# Effective electron mass and minimum direct gap for crystals that contain copper

The effective electron mass and minimum direct gap given here for 11 crystals that contain copper come from r2SCAN+D3(BJ)-ATM calculations in the unnamed code. Mean atomic masses follow from the formulas, not from the calculations.

| crystal | structure | electron mass (mₑ) | mean atomic mass (u) | minimum direct gap (eV) |
|---|---|---|---|---|
| TaCuAg2Te4 | P-42m | 1.0 | 121.3 | 1.790 |
| In2Cu2SeS3 | C2 | 0.1 | 66.5 | 0.323 |
| Ba2CuO2F | R-3m | 1.1 | 64.9 | 2.532 |
| K5CuSb2 | R-3m | 0.2 | 62.8 | 1.526 |
| Na2LiCuTe2 | P-6m2 | 0.1 | 61.9 | 1.247 |
| CuInS2 | P-4m2 | 0.1 | 60.6 | 0.362 |
| LaCuO2 | P6_3/mmc | 0.8 | 58.6 | 2.760 |
| Cu2S | P4_32_12 | 0.3 | 53.1 | 1.173 |
| GaInCu2O4 | C2/m | 0.5 | 47.0 | 1.057 |
| ScIn2Cu3O6 | C2/m | 0.6 | 46.8 | 1.419 |
| Al3CuP2Se2 | P-4m2 | 0.4 | 45.5 | 1.204 |

Crystals with a larger effective electron mass mostly have a larger minimum direct gap. The tendency fails for GaInCu2O4 compared with K5CuSb2: effective electron mass 0.5 mₑ against 0.2 mₑ, yet minimum direct gap 1.057 eV against 1.526 eV, so its minimum direct gap is smaller despite its larger effective electron mass.